What follows are the calculated ionisation energy and mean nearest-neighbour distance of 19 films with (10-10) faces. The method was PBEsol, and the program was VASP.

```
crystal             crystal structure                     film  ionisation energy (eV)  mean nearest-neighbour distance (Å)
AlAs(10-10)                         –  14 Å, As at the surface                    5.36                               2.4325
Sc2AlGa3N6(10-10)                P31m                    9.9 Å                    4.23                               1.9199
AlN(10-10)                   P6_3/mmc                   17.2 Å                    4.63                               1.8956
Ga2SbP(10-10)                       –    8 Å, P at the surface                    5.33                               2.4183
GaInS3(10-10)                     R32                    7.3 Å                    6.35                               2.3499
Mg3Zn2CdTe6(10-10)               P31m                   13.4 Å                    5.58                               2.6682
BeO(10-10)                   wurtzite                    9.3 Å                    7.09                               1.5862
Sc2GaInO6(10-10)                P-3m1                    5.8 Å                    5.93                               1.9920
ScGaN2(10-10)                    R-3m                    3.6 Å                    4.45                               1.9722
HgSe(10-10)                  wurtzite                   11.3 Å                    5.27                               2.6098
ScInN2(10-10)                    R-3m                    3.8 Å                    4.42                               2.1261
CdSe(10-10)                         –  11 Å, Se at the surface                    5.68                               2.5888
AlIn5N6(10-10)                   P31m                   10.4 Å                    5.41                               2.0222
CdTe(10-10)                  wurtzite                   15.9 Å                    5.27                               2.7786
MgZnO2(10-10)                    R-3m                    5.2 Å                    4.07                               1.9156
HgS(10-10)                     P6_3mc                    7.2 Å                    5.05                               2.3950
Mg6Te5Se(10-10)                 P-3m1                   10.7 Å                    4.83                               2.7203
AlGa5N6(10-10)                   P31m                    9.5 Å                    5.98                               1.8841
YF3(10-10)                      P-3m1                    6.8 Å                    8.92                               2.1956
```

There is no clear link between the mean nearest-neighbour distance and the ionisation energy in these crystals. The ionisation energy is highest for YF3(10-10) (8.92 eV) and lowest for MgZnO2(10-10) (4.07 eV).